Calculated Poisson's ratio, mean nearest-neighbour distance and elastic constant C12 of crystals of four elements

For 12 crystals of four elements, the table gives the Poisson's ratio, mean nearest-neighbour distance and elastic constant C12. These are calculated values, obtained with SevenNet-l3i5 in SevenNet.

```
crystal              Poisson's ratio  mean nearest-neighbour distance (Å)  C12 (GPa)
Ba2CoNiTe4 (P4mm)             0.3409                                2.794       34.3
Al3GaSb2P2 (P-4m2)            0.2930                                2.494       31.4
Li2TaNbS6 (R-3)               0.2679                                2.463       26.9
TiCo2RuSi8 (P4/mmm)           0.3907                                2.373       92.0
GaIn3As2N2 (R3m)              0.3691                                2.280       60.2
Ba2SrSn3O9 (P-3m1)            0.2391                                2.248       80.4
BaSn2PbO6 (P4/mmm)            0.2513                                2.245       84.6
LaVSO2 (P4/mmm)               0.3740                                2.245      207.3
HfNbCrN3 (P3m1)               0.3785                                2.131      181.8
TiTa2Cr2C5 (I4/mmm)           0.2642                                2.092      235.2
Ti3VCN3 (P4mm)                0.2817                                2.075      204.8
Al3GaAg4O8 (R-3m)             0.3495                                1.994       83.1
```

The mean nearest-neighbour distance mostly runs against the elastic constant C12. Crystals whose elastic constant C12 is higher generally show a smaller mean nearest-neighbour distance. Compare LaVSO2 with Al3GaAg4O8. The elastic constant C12 is 207.3 GPa for LaVSO2 and 83.1 GPa for Al3GaAg4O8, so LaVSO2 has the higher elastic constant C12. Even so, its mean nearest-neighbour distance is larger: 2.245 Å against 1.994 Å. The mean nearest-neighbour distance spans a range from 1.994 Å for Al3GaAg4O8 up to 2.794 Å for Ba2CoNiTe4, which mark the smallest and largest values in the set.